Using UPET with PET-MAD-S 1.6, the density and mean nearest-neighbour distance were calculated for 15 crystals that contain tungsten, and the results are collected below. The values of mean atomic mass derive from the composition, not from the calculations.

```
crystal,density (g/cm³),mean atomic mass (u),mean nearest-neighbour distance (Å)
AlW3 (Fm-3m),15.41,144.63,2.7253
WO3 (Pbcm),6.91,57.96,1.7945
TiWO4 (Cm),6.61,49.28,1.8778
WMo3N4 (P6_3mc),10.90,65.96,2.1603
Li2HfWSe6 (R3),6.46,85.00,2.4847
TiWO4 (Pmn2_1),7.59,49.28,1.9358
WSiGeO6 (P2),4.51,42.28,1.6905
WPbS4 (I4_1/a),5.66,86.55,2.3315
HfWSi4 (F222),9.06,79.11,2.5668
ZrTaW2Si8 (C222),8.41,72.04,2.5633
CaW6O18 (P6/mmm),6.66,57.24,1.9250
Ta3W3C5 (Cm),15.42,104.95,2.1739
V2W3 (C2/m),14.42,130.68,2.6297
ZrHfTi2W8 (P3m1),14.32,153.01,2.7714
TiVWC2 (R3m),9.19,61.33,2.0978
```

Of all entries, the mean nearest-neighbour distance is largest for ZrHfTi2W8, at 2.7714 Å, and smallest for WSiGeO6, at 1.6905 Å. The table shows a tendency for mean nearest-neighbour distance and mean atomic mass to increase together: where the mean nearest-neighbour distance is larger, the mean atomic mass is mostly higher. The tendency does not hold for HfWSi4 and Ta3W3C5. Although HfWSi4 has a larger mean nearest-neighbour distance (2.5668 Å, against 2.1739 Å for Ta3W3C5), its mean atomic mass of 79.11 u is lower than the 104.95 u of Ta3W3C5.